**Computed net spin moment per atom and work function of selected films with (100) faces**

The table lists the net spin moment per atom and work function of 9 films with (100) faces, calculated with optB86b-vdW in VASP 6.6.1. All structures used here had first been relaxed with PBEsol.

\begin{tabular}{lrrrr}
\hline
crystal & crystal structure & film & net moment per atom (μB) & work function (eV) \\
\hline
TiVNiGe(100) & Pmn2\_1 & 8.4 Å & 0.1 & 4.62 \\
Co3B(100) & Pnma & 7.6 Å & 0.9 & 4.92 \\
MgMnGe(100) & P4/nmm & 9.6 Å & 0.7 & 4.40 \\
MnAlGe(100) & P4/nmm & 7.7 Å & 0.8 & 4.71 \\
Ti2In4Cd(100) & – & 10 Å, Cd at the surface & 0.2 & 4.12 \\
MnAl2FeGe2(100) & – & 8 Å, Fe at the surface & 0.7 & 4.67 \\
HfMnAl2Ge2(100) & – & 8 Å, Hf at the surface & 0.4 & 3.70 \\
Co4Pd3(100) & C2/m & 15.6 Å & 1.2 & 4.90 \\
MnCrAl2Ge2(100) & – & 8 Å, Cr at the surface & 0.7 & 4.65 \\
\hline
\end{tabular}

- Among these crystals, the work function is largest for Co3B(100) (4.92 eV) and smallest for HfMnAl2Ge2(100) (3.70 eV).
- Crystals with a larger net spin moment per atom mostly have a larger work function as well.
- An exception is HfMnAl2Ge2(100), whose net spin moment per atom of 0.4 μB is larger than that of TiVNiGe(100) (0.1 μB), while its work function, 3.70 eV, is smaller than that of TiVNiGe(100), 4.62 eV.